Density of states near the Fermi level and mean nearest-neighbour distance for crystals of space group P-3m1

For 7 crystals of space group P-3m1 I ran PBEsol calculations in VASP 6.6.1. The table shows the resulting density of states near the Fermi level and mean nearest-neighbour distance.

```
crystal,DOS within 0.2 eV of the Fermi level (states/eV per atom),mean nearest-neighbour distance (Å)
SrIn2H2,0.055,2.0655
WMo3N4,0.361,2.1486
NiCu5,0.435,2.4934
Ta2Co3Si4,0.455,2.3253
AuSn2Bi,0.465,2.9286
CdCo2SiO6,0.520,1.8761
MnFe2,1.285,2.3821
```

The mean nearest-neighbour distance ranges from 1.8761 Å for CdCo2SiO6 up to 2.9286 Å for AuSn2Bi. The mean nearest-neighbour distance tells you little about the density of states near the Fermi level in this table. I don't see a consistent pattern.